Here we compare 6 crystals that contain silicon. For each, the table gives the mean nearest-neighbour distance, density of states at the Fermi level and Fermi velocity. These were calculated with vdW-DF-cx, using SIESTA.

| crystal | structure | mean nearest-neighbour distance (Å) | DOS at the Fermi level (states/eV per atom) | mean Fermi velocity (×10⁵ m/s) |
|---|---|---|---|---|
| WSiC2 | P-4m2 | 1.96 | 0.68 | 4.144 |
| CoNiSi | half-Heusler | 2.31 | 1.61 | 1.754 |
| ZnSiAsP | R3m | 2.34 | 0.27 | 4.372 |
| NiIrSi | half-Heusler | 2.39 | 0.79 | 3.794 |
| NiPdSi | half-Heusler | 2.41 | 0.58 | 6.929 |
| NiPtSi | half-Heusler | 2.42 | 0.59 | 6.814 |

The mean nearest-neighbour distance and the Fermi velocity tend to go together. A larger mean nearest-neighbour distance mostly comes with a higher Fermi velocity. An exception appears with CoNiSi and WSiC2. Of the two, CoNiSi has the larger mean nearest-neighbour distance: 2.31 Å versus 1.96 Å. Its Fermi velocity, however, is lower: 1.754 ×10⁵ m/s versus 4.144 ×10⁵ m/s. NiPtSi has the largest mean nearest-neighbour distance here, 2.42 Å. WSiC2 has the smallest, 1.96 Å.